# Results for crystals that contain sulfur: band gap and formation energy

We start with 10 crystals that contain sulfur. Their band gap and formation energy were calculated with PBE+D4 in CP2K, and the table shows the results. The mean atomic mass in the table is not a calculated result. It follows directly from the chemical formula.

| crystal | structure | mean atomic mass (u) | band gap (eV) | formation energy (eV/atom) |
|---|---|---|---|---|
| BiS3 | R3m | 76.29 | 0.0 | 0.05 |
| Bi3Te2S | P-3m1 | 152.37 | 0.0 | -0.25 |
| Cd10Te8SeS | Pm | 112.80 | 0.3 | -0.40 |
| In4TeSe2S | P3m1 | 97.11 | 0.2 | -0.46 |
| In2SeS | P-3m1 | 85.17 | 0.5 | -0.56 |
| Zn8Te4Se3S | I-4m2 | 81.40 | 0.9 | -0.57 |
| Cd3HgS4 | Pm | 83.26 | 0.6 | -0.59 |
| Zn8Te4SeS3 | I-4m2 | 75.54 | 0.9 | -0.61 |
| Al4TeSe2S | P3m1 | 53.19 | 0.6 | -0.62 |
| Mg3ZnS4 | P-6m2 | 33.32 | 1.6 | -1.32 |

A larger band gap and a lower formation energy tend to go together in these crystals, even if not every crystal fits the pattern. Look at Zn8Te4Se3S and Al4TeSe2S to see that the rule is not strict: Zn8Te4Se3S has a larger band gap (0.9 eV against 0.6 eV), but a higher formation energy (-0.57 eV/atom against -0.62 eV/atom). BiS3 stands out with the highest formation energy in the table (0.05 eV/atom), while the lowest formation energy belongs to Mg3ZnS4 (-1.32 eV/atom). Averaged over the 3 crystals that contain zinc, the formation energy is -0.83 eV/atom. For the remaining crystals the average is -0.40 eV/atom.